**Table of maximum shift of a host atom, defect formation energy and outward shift of the neighbours for point defects in crystals that contain silicon**

The table lists maximum shift of a host atom, defect formation energy and outward shift of the neighbours for 12 point defects in crystals that contain silicon, calculated with PBE in GPAW.

| crystal | crystal structure | defect | max. shift of a host atom (Å) | defect formation energy (eV) | mean outward shift of neighbours (Å) |
|---|---|---|---|---|---|
| Si9Ge5 | Cm | Si vacancy (site 6 of 9), cell of 27 atoms | 0.32 | 2.77 | -0.240 |
| Si5SnC6 | P3m1 | C-on-Si antisite (site 3 of 5), cell of 48 atoms | 0.22 | 4.21 | -0.187 |
| SiGe2Sn | P-4m2 | Si-on-Ge antisite, cell of 32 atoms | 0.05 | 0.12 | -0.043 |
| Si4Ge | R-3m | Si-on-Ge antisite, cell of 30 atoms | 0.05 | -0.07 | -0.043 |
| Si3Ge3C2 | P3m1 | Si-on-Ge antisite (next to 1 Ge and 3 Si), cell of 32 atoms | 0.04 | -0.27 | -0.037 |
| TiPtSi | half-Heusler | Ti-on-Pt antisite, cell of 24 atoms | 0.02 | 4.69 | 0.007 |
| SrAl2Si2 | P-3m1 | Al-on-Si antisite, cell of 30 atoms | 0.05 | 1.18 | 0.033 |
| Si2Ge | C2/m | Ge-on-Si antisite (site 4 of 4), cell of 24 atoms | 0.04 | 0.08 | 0.037 |
| Si3Ge5 | Cm | Ge-on-Si antisite (site 1 of 6), cell of 32 atoms | 0.05 | 0.11 | 0.039 |
| Si3Ge3N8 | P-6 | Ge-on-Si antisite, cell of 28 atoms | 0.10 | 2.42 | 0.085 |
| Ge2SiN4 | Cc | Si vacancy, cell of 27 atoms | 0.24 | 9.56 | 0.133 |
| Si2GeC | P3m1 | Si-on-C antisite (site 1 of 3), cell of 36 atoms | 0.31 | -0.56 | 0.308 |

The largest maximum shift of a host atom belongs to the Si vacancy in Si9Ge5 (0.32 Å), the smallest maximum shift of a host atom to the Ti-on-Pt antisite in TiPtSi (0.02 Å). Sorting by maximum shift of a host atom gives no clear trend in defect formation energy. Each defect is neutral, and its energy is for atoms exchanged with the pure elements.